Here we look at 10 crystals of space group Pm that contain silver. For each of them the table gives the formation energy, density, density of states near the Fermi level and lattice parameter a, calculated with LDA in VASP.

| crystal | formation energy (eV/atom) | density (g/cm³) | DOS within 0.2 eV of the Fermi level (states/eV per atom) | a (Å) |
|---|---|---|---|---|
| Cu3Ag3Sn2 | 0.0325 | 10.032 | 0.260 | 4.936 |
| Cu5AgSn2 | 0.0197 | 9.721 | 0.263 | 4.829 |
| CuAg5Sn2 | −0.0061 | 10.315 | 0.263 | 4.983 |
| Al2Cu3Ag3 | −0.1084 | 8.608 | 0.265 | 4.791 |
| In2Cu3Ag3 | 0.0091 | 10.156 | 0.292 | 4.917 |
| NiCu3Ag2Sn2 | −0.0019 | 9.992 | 0.340 | 4.725 |
| AgAuPd4Sn4 | −0.4001 | 10.734 | 0.343 | 5.541 |
| Ni4AgAuSn4 | −0.2357 | 10.402 | 0.355 | 5.246 |
| Ni2Cu3Ag | 0.0944 | 9.999 | 0.593 | 4.358 |
| Ni5AgSn2 | −0.1239 | 10.251 | 0.598 | 4.599 |

Crystals with a higher density tend to have a larger lattice parameter a as well. The tendency is not without exceptions. Compare Ni2Cu3Ag with Al2Cu3Ag3: the density of Ni2Cu3Ag, 9.999 g/cm³, is higher than the 8.608 g/cm³ of Al2Cu3Ag3, and yet the lattice parameter a of Ni2Cu3Ag, 4.358 Å, is smaller than that of Al2Cu3Ag3, 4.791 Å.